We calculated the density and lattice parameter a of 13 crystals of the Cu3Au type that contain platinum with SevenNet-0. The calculations were run in SevenNet. The results are in the table. The mean atomic mass follows from the formula alone. It is not a result of the calculations.

\begin{tabular}{lrrr}
\hline
crystal & mean atomic mass (u) & density (g/cm³) & a (Å) \\
\hline
Au3Pt & 196 & 18.75 & 4.1137 \\
LuPt3 & 190 & 18.63 & 4.0771 \\
GaPt3 & 164 & 17.70 & 3.9462 \\
CrPt3 & 159 & 17.57 & 3.9201 \\
TiPt3 & 158 & 17.02 & 3.9531 \\
AlPt3 & 153 & 16.82 & 3.9244 \\
ScPt3 & 158 & 16.25 & 4.0083 \\
YPt3 & 169 & 15.90 & 4.1295 \\
Ni3Pt & 93 & 12.69 & 3.6482 \\
Co3Pt & 93 & 12.66 & 3.6533 \\
Cu3Pt & 96 & 12.46 & 3.7187 \\
Ag3Pt & 130 & 12.45 & 4.1047 \\
Fe3Pt & 91 & 11.51 & 3.7399 \\
\hline
\end{tabular}

Crystals with a higher mean atomic mass mostly have a larger lattice parameter a as well. This is a trend, not a strict rule. An exception is GaPt3. Its mean atomic mass is higher than that of Ag3Pt, at 164 u against 130 u. Its lattice parameter a is smaller, though, at 3.9462 Å against 4.1047 Å. YPt3 has the largest lattice parameter a in the table, at 4.1295 Å. Ni3Pt has the smallest lattice parameter a, at 3.6482 Å.